The values of ionisation energy, electron affinity and minimum direct gap shown here for 11 films that contain aluminium were obtained from calculations with rev-vdW-DF2, run in VASP 6.6.1. The calculations start from structures that had previously been relaxed with PBEsol.

| crystal | crystal structure | film | ionisation energy (eV) | electron affinity (eV) | minimum direct gap (eV) |
|---|---|---|---|---|---|
| ScAlInN3(11-20) | P3m1 | 9.4 Å | 4.4 | 4.051 | 0.396 |
| ScAlN2(11-20) | R-3m | 9.1 Å | 4.0 | 3.097 | 1.225 |
| AlInO3(11-20) | R3c | 10.3 Å | 6.9 | 5.010 | 1.847 |
| LiAlS2(11-20) | P3m1 | 11.3 Å | 6.2 | 3.792 | 2.413 |
| AlGa2As3(100) | Imm2 | 10.1 Å | 5.2 | 4.463 | 1.216 |
| Al4C3(11-20) | R-3m | 8.3 Å | 5.0 | 3.996 | 1.189 |
| AlInSbP(11-20) | R3m | 10.5 Å | 4.9 | 4.532 | 0.744 |
| YAl2N3(110) | Cmc2_1 | 10.0 Å | 4.0 | 2.199 | 1.810 |
| GaAlN2(11-20) | P3m1 | 9.4 Å | 6.0 | 3.773 | 2.275 |
| Al2O3(0001) | R-3c | 6.5 Å | 7.4 | 2.362 | 5.036 |
| Al4AsP3(010) | Cm | 3.9 Å | 6.1 | 3.919 | 2.266 |

In most pairs of crystals, the one with the higher ionisation energy also has the larger minimum direct gap. The tendency does not hold for Al4C3(11-20) and YAl2N3(110). Although the ionisation energy of Al4C3(11-20) is higher (5.0 eV compared with 4.0 eV), its minimum direct gap of 1.189 eV is smaller than the 1.810 eV of YAl2N3(110). The same kind of deviation appears for AlInSbP(11-20) and ScAlN2(11-20). With 4.9 eV, AlInSbP(11-20) has the higher ionisation energy of the two (against 4.0 eV for ScAlN2(11-20)), and yet its minimum direct gap of 0.744 eV is smaller than the value of 1.225 eV for ScAlN2(11-20). The 3 crystals that contain indium have a mean minimum direct gap of 0.996 eV, compared with 2.179 eV for the others.